Formation energy and minimum optical phonon frequency of crystals of two elements

This table lists the formation energy and minimum optical phonon frequency of 6 crystals of two elements, which I calculated with PBE in GPAW 26.7.0. The mean atomic mass is not a result of the calculations. It follows directly from each formula.

| crystal | structure | formation energy (eV/atom) | min. optical phonon at Γ (cm⁻¹) | mean atomic mass (u) |
|---|---|---|---|---|
| TaHg3 | Cu3Au type | 0.41 | 63.95 | 195.68 |
| YZr3 | Cu3Au type | 0.13 | 96.37 | 90.64 |
| GaSn | NiAs type | 0.06 | 84.25 | 94.22 |
| AlCu | Pmmn | −0.16 | 112.15 | 45.26 |
| Al3Mo | I4/mmm | −0.25 | 191.40 | 44.22 |
| ZrNi2 | cubic Laves | −0.43 | 91.34 | 69.54 |

In this table Al3Mo reaches the highest minimum optical phonon frequency, 191.40 cm⁻¹, while TaHg3 has the lowest minimum optical phonon frequency, 63.95 cm⁻¹. Most crystals with a higher mean atomic mass come out with a lower minimum optical phonon frequency. YZr3 has a higher mean atomic mass than ZrNi2 (90.64 u against 69.54 u), yet its minimum optical phonon frequency is higher (96.37 cm⁻¹ against 91.34 cm⁻¹).